**Mean nearest-neighbour distance, energy above the bulk and band gap: results for sheets that contain selenium**

For 9 sheets that contain selenium, we calculated mean nearest-neighbour distance, energy above the bulk and band gap with LDA in VASP. The results are in the table.

| crystal | form | mean nearest-neighbour distance (Å) | energy above the bulk (J/m²) | band gap (eV) |
|---|---|---|---|---|
| WSeS | 4 layers | 2.434 | 0.28 | 0.00 |
| Ga2TeSe | 2 layers | 2.474 | 0.17 | 0.88 |
| TiSe2 | single layer | 2.514 | 0.32 | 0.00 |
| PtSnSe4 | single layer | 2.526 | 0.30 | 0.73 |
| HfSeS | 2 layers | 2.552 | 0.21 | 0.43 |
| HfSnSe2S2 | single layer | 2.564 | 0.19 | 0.00 |
| ZrSeS | 4 layers | 2.576 | 0.24 | 0.31 |
| ZrSe2 | 2 layers | 2.659 | 0.25 | 0.15 |
| CdSiTe2Se | 2 layers | 2.731 | 0.21 | 0.00 |

In this set, the band gap does not follow the energy above the bulk in any clear way.